## Calculated gap between filled and empty levels and defect formation energy of point defects in crystals that contain oxygen

Calculated gap between filled and empty levels and defect formation energy are given below for 8 point defects in crystals that contain oxygen. All values were obtained with PBEsol using GPAW 26.7.0.

| crystal | crystal structure | defect | gap between filled and empty levels (eV) | defect formation energy (eV) |
|---|---|---|---|---|
| LaYO3 | C2/m | Y-on-La antisite, cell of 30 atoms | 3.84 | −0.5 |
| RbKSn2O3 | R-3m | K-on-Rb antisite, +1% biaxial strain in the (0001) plane, cell of 28 atoms | 1.01 | 0.0 |
| Ba2LaTaO6 | C2/m | La-on-Ba antisite, cell of 30 atoms | 0.00 | 0.6 |
| MgZnO2 | P3m1 | He interstitial, cell of 37 atoms | 1.83 | 1.0 |
| Si2GeO6 | C2 | Si interstitial, cell of 37 atoms | 1.81 | 1.9 |
| CrFeO3 | R32 | Fe vacancy, cell of 39 atoms | 0.00 | 2.0 |
| Al2O3 | R-3c | Al vacancy, cell of 39 atoms | 0.00 | 4.5 |
| GeSnO4 | Cmmm | Sn vacancy, cell of 23 atoms | 0.00 | 11.3 |

The gap between filled and empty levels and the defect formation energy tend to move in opposite directions across the table. The tendency does not hold for the He interstitial in MgZnO2 and the K-on-Rb antisite in RbKSn2O3. Although the He interstitial in MgZnO2 has a higher defect formation energy (1.0 eV, against 0.0 eV for the K-on-Rb antisite in RbKSn2O3), its gap between filled and empty levels of 1.83 eV is larger than the 1.01 eV of the K-on-Rb antisite in RbKSn2O3. The defects are neutral, and their energies are for atoms exchanged with the pure elements.